### Computed values of density of states near the Fermi level and work function for sheets that contain sulfur

Values of density of states near the Fermi level and work function are given for 11 sheets that contain sulfur. All were obtained from optB88-vdW calculations performed with CP2K 2026.2. The structures used here had been relaxed previously with a separate method, PBE+D3(BJ).

```json
[
  {"crystal": "TaNbPdS6", "form": "2 layers", "DOS within 0.2 eV of the Fermi level (states/eV per atom)": 0.16, "work function (eV)": 5.7},
  {"crystal": "ZrHfTaS6", "form": "single layer", "DOS within 0.2 eV of the Fermi level (states/eV per atom)": 0.32, "work function (eV)": 5.5},
  {"crystal": "Zr2HfTaS8", "form": "single layer", "DOS within 0.2 eV of the Fermi level (states/eV per atom)": 0.35, "work function (eV)": 5.6},
  {"crystal": "LiTa2S4", "form": "single layer", "DOS within 0.2 eV of the Fermi level (states/eV per atom)": 0.37, "work function (eV)": 6.0},
  {"crystal": "TaWS4", "form": "single layer", "DOS within 0.2 eV of the Fermi level (states/eV per atom)": 0.41, "work function (eV)": 6.0},
  {"crystal": "NbSnS4", "form": "single layer", "DOS within 0.2 eV of the Fermi level (states/eV per atom)": 0.46, "work function (eV)": 6.1},
  {"crystal": "Nb2WMoS8", "form": "2 layers", "DOS within 0.2 eV of the Fermi level (states/eV per atom)": 0.49, "work function (eV)": 6.3},
  {"crystal": "TaS2", "form": "single layer", "DOS within 0.2 eV of the Fermi level (states/eV per atom)": 0.49, "work function (eV)": 5.3},
  {"crystal": "NbMoS4", "form": "single layer", "DOS within 0.2 eV of the Fermi level (states/eV per atom)": 0.50, "work function (eV)": 6.2},
  {"crystal": "VWS4", "form": "2 layers", "DOS within 0.2 eV of the Fermi level (states/eV per atom)": 0.50, "work function (eV)": 6.1},
  {"crystal": "Ta2WS6", "form": "2 layers", "DOS within 0.2 eV of the Fermi level (states/eV per atom)": 0.55, "work function (eV)": 6.2}
]
```

The table shows a tendency for the work function to rise with the density of states near the Fermi level. TaS2 departs from this tendency: its density of states near the Fermi level is higher than that of LiTa2S4 (0.49 states/eV per atom against 0.37 states/eV per atom), yet its work function is smaller (5.3 eV against 6.0 eV).